Formation energies for a set of crystals of space group Pm

For 8 crystals of space group Pm, the table gives the formation energies as obtained from PBE calculations carried out with SIESTA. The mean atomic mass is simply obtained from the formula, whereas the other values come from the calculations.

| crystal | formation energy (eV/atom) | mean atomic mass (u) |
|---|---|---|
| Ni2Pt4Si5Ge | -0.48 | 92.6 |
| TiNi2PdGe4 | -0.23 | 70.3 |
| Ni3Pt5Si6Ge2 | -0.52 | 91.6 |
| Ba2Ca2Li3MgZn4 | -0.10 | 55.1 |
| Ti7NiSi8 | -0.65 | 38.7 |
| TaNbN2 | -1.36 | 75.5 |
| Nb2GaCoS2 | -0.63 | 63.1 |
| NiPtSi2 | -0.56 | 77.5 |

If the crystals are sorted by mean atomic mass, their formation energy shows no clear pattern. The highest formation energy in the table belongs to Ba2Ca2Li3MgZn4 (-0.10 eV/atom), the lowest to TaNbN2 (-1.36 eV/atom).